Band gaps for crystals that contain tellurium

The table lists band gaps for 9 crystals that contain tellurium, calculated with PBE+D4 in VASP 6.6.1. Structures were relaxed beforehand with PBE. The mean atomic mass is not a calculated result. It follows from the formula.

| crystal | structure | mean atomic mass (u) | band gap (eV) |
|---|---|---|---|
| ZnCd4Te5 | Imm2 | 115 | 0.624 |
| BiSbTe2O2 | Cmmm | 103 | 0.000 |
| GaInTeS | Pm | 86 | 0.997 |
| Cd8Te6SeS | Pmm2 | 111 | 0.457 |
| AlAgTe2 | R-3m | 98 | 0.000 |
| Mg5TeSe3S | Imm2 | 52 | 1.764 |
| In2TeC | R3m | 92 | 0.000 |
| GaTlTeS | Pm | 108 | 0.308 |
| Zn3TeSeS | P3m1 | 72 | 0.331 |

Here mean atomic mass says little about band gap. The 5 entries that contain sulfur average 0.771 eV in band gap, against 0.156 eV for all other entries.